# Computed ionisation energy and effective electron mass for single layers that contain bromine

I calculated the ionisation energy and effective electron mass of 10 single layers that contain bromine with rev-vdW-DF2 in VASP and list the results in the table below.

```
crystal     ionisation energy (eV)  electron mass (mₑ)
BiBr3                          7.3               0.486
Cd3Br4Cl2                      7.5               0.394
PbBr2                          7.2               0.331
Ge2BrN                         5.5               0.282
Al2InTlBr8                     6.2               0.577
AlTlBr4                        6.5               0.572
MoBr2O2                        7.0               0.653
Ni2BrCl3                       6.4               1.766
Ge2PBr                         5.7               0.188
AuBr                           5.5               1.427
```

Ni2BrCl3 shows the largest effective electron mass in the table, 1.766 mₑ, while Ge2PBr shows the smallest, 0.188 mₑ. No consistent trend links the ionisation energy to the effective electron mass among these crystals.